This table covers 13 crystals that contain zinc. Listed are band gap, mean nearest-neighbour distance and formation energy, calculated at the r2SCAN level with VASP.

```json
[
  {"crystal": "ZnSiP2 (I-42d)", "band gap (eV)": 1.57, "mean nearest-neighbour distance (Å)": 2.280, "formation energy (eV/atom)": -0.402},
  {"crystal": "Zn4Se3S (P-43m)", "band gap (eV)": 2.02, "mean nearest-neighbour distance (Å)": 2.392, "formation energy (eV/atom)": -0.874},
  {"crystal": "MgZnCd2S4 (Cm)", "band gap (eV)": 2.16, "mean nearest-neighbour distance (Å)": 2.416, "formation energy (eV/atom)": -1.036},
  {"crystal": "ZnSe (wurtzite)", "band gap (eV)": 1.92, "mean nearest-neighbour distance (Å)": 2.452, "formation energy (eV/atom)": -0.843},
  {"crystal": "Hf4ZnPt (C2/m)", "band gap (eV)": 0.00, "mean nearest-neighbour distance (Å)": 2.865, "formation energy (eV/atom)": -0.518},
  {"crystal": "Mg5ZnO6 (P4/mmm)", "band gap (eV)": 3.55, "mean nearest-neighbour distance (Å)": 2.095, "formation energy (eV/atom)": -2.794},
  {"crystal": "ZnSO4 (F-43m)", "band gap (eV)": 5.31, "mean nearest-neighbour distance (Å)": 1.534, "formation energy (eV/atom)": -1.522},
  {"crystal": "ZnSnSe2 (R-3m)", "band gap (eV)": 0.00, "mean nearest-neighbour distance (Å)": 2.778, "formation energy (eV/atom)": -0.433},
  {"crystal": "ZnCd3Se4 (Pmc2_1)", "band gap (eV)": 1.23, "mean nearest-neighbour distance (Å)": 2.554, "formation energy (eV/atom)": -0.770},
  {"crystal": "CsZnSb (P-6m2)", "band gap (eV)": 0.78, "mean nearest-neighbour distance (Å)": 3.097, "formation energy (eV/atom)": -0.511},
  {"crystal": "MgZn2CdS4 (I-42m)", "band gap (eV)": 2.62, "mean nearest-neighbour distance (Å)": 2.385, "formation energy (eV/atom)": -1.088},
  {"crystal": "ZnAl2GeO6 (P-6m2)", "band gap (eV)": 0.00, "mean nearest-neighbour distance (Å)": 1.846, "formation energy (eV/atom)": -2.200},
  {"crystal": "ZnCd2TeSe2 (P-3m1)", "band gap (eV)": 0.00, "mean nearest-neighbour distance (Å)": 2.813, "formation energy (eV/atom)": -0.476}
]
```

At the top of the formation energy range is ZnSiP2 with −0.402 eV/atom. At the bottom is Mg5ZnO6 with −2.794 eV/atom. Crystals with a larger mean nearest-neighbour distance mostly have a higher formation energy as well. ZnCd3Se4 and ZnSiP2 do not fit this pattern. Mean nearest-neighbour distance is larger for ZnCd3Se4 (2.554 Å against 2.280 Å), while its formation energy is lower (−0.770 eV/atom against −0.402 eV/atom). Of the crystals, 3 contain oxygen. Their formation energy averages −2.172 eV/atom, against −0.695 eV/atom for the remainder.